We calculated the Fermi velocity, volume per atom and density of 12 crystals that contain platinum with PBE in ABINIT. The results are collected in the table below.

```
crystal	structure	mean Fermi velocity (×10⁵ m/s)	volume per atom (Å³)	density (g/cm³)
ZnPtGe2	P-3m1	7.512	18.7	9.007
ZnPtSn2	P-3m1	8.621	21.8	9.481
MnPtAs	half-Heusler	6.239	18.2	9.909
MnPtSn	half-Heusler	5.418	20.2	10.111
MnPtSb	half-Heusler	6.924	20.3	10.149
PtSn	NiAs type	9.225	20.9	12.440
NiPtRu2	P-6m2	2.928	13.7	13.845
CdPt	WC type	6.795	17.6	14.508
AgPt	WC type	8.219	16.5	15.277
PdPt	R-3m	3.279	15.5	16.199
AlPt3	Cu3Au type	3.736	15.0	16.909
InPt3	Cu3Au type	3.772	16.6	17.505
```

Among these crystals, the density ranges from 9.007 g/cm³ for ZnPtGe2 to 17.505 g/cm³ for InPt3. Crystals with a higher density mostly have a smaller volume per atom. This is a tendency, not a strict rule.

The tendency does not hold for InPt3 and NiPtRu2. For InPt3, the density is 17.505 g/cm³ and the volume per atom is 16.6 Å³. For NiPtRu2, they are 13.845 g/cm³ and 13.7 Å³. So InPt3 has the higher density but the larger volume per atom. Compare the two quantities that make up density. The volume per atom is larger for InPt3, which on its own would lower its density. The mean atomic mass, 175.01 u for InPt3 against 113.98 u for NiPtRu2, is also larger, and this effect is stronger. That is why InPt3 is the denser of the two. Likewise, PtSn does not follow the tendency when set against ZnPtGe2. With 12.440 g/cm³, PtSn has the higher density, while ZnPtGe2 has 9.007 g/cm³. The volume per atom of PtSn, however, is larger: 20.9 Å³, where ZnPtGe2 has 18.7 Å³. The mean atomic mass explains the result. For PtSn it is 156.90 u, and for ZnPtGe2 it is 101.43 u. Because density equals mean atomic mass over volume per atom, the heavier atoms make PtSn the denser crystal, although each of its atoms takes up more room. The mean density is 10.056 g/cm³ for the 3 crystals that contain manganese and 13.908 g/cm³ for the crystals that do not.